Density and mean nearest-neighbour distance across crystals that contain oxygen

This entry collects density and mean nearest-neighbour distance of 9 crystals that contain oxygen. We calculated everything with MACE-MPA-0, using MACE. The column for mean atomic mass is just taken from the formula, no calculation involved.

| crystal | density (g/cm³) | mean atomic mass (u) | mean nearest-neighbour distance (Å) |
|---|---|---|---|
| Sc2TiO5 (Cmc2_1) | 3.523 | 27.2 | 1.97 |
| BaSc2B2O7 (R32) | 2.753 | 30.1 | 1.63 |
| ZrSiO4 (P2_1/m) | 4.584 | 30.6 | 1.75 |
| Mg2TiSnO6 (Pmm2) | 3.744 | 31.1 | 1.94 |
| NaCa2Nb3O10 (P4/mmm) | 3.833 | 33.9 | 2.09 |
| ZrGeO4 (P4/mmm) | 5.957 | 38.0 | 2.16 |
| HfNbSiO6 (Imm2) | 7.471 | 43.9 | 1.98 |
| InAgW2O8 (P2/c) | 7.438 | 59.9 | 1.95 |
| Gd2AsO2 (I4/mmm) | 7.390 | 84.3 | 2.47 |

HfNbSiO6 comes out with the highest density, 7.471 g/cm³. The lowest density belongs to BaSc2B2O7, at 2.753 g/cm³. Density and mean atomic mass tend to go up together here: where the density is higher, the mean atomic mass is mostly higher as well. HfNbSiO6 and Gd2AsO2 don't fit this. The density of HfNbSiO6 is higher (7.471 g/cm³ vs. 7.390 g/cm³), but its mean atomic mass of 43.9 u is lower than the 84.3 u of Gd2AsO2. The density of InAgW2O8 (7.438 g/cm³) is almost that of Gd2AsO2 (7.390 g/cm³), while the mean atomic mass is 59.9 u for InAgW2O8 and 84.3 u for Gd2AsO2.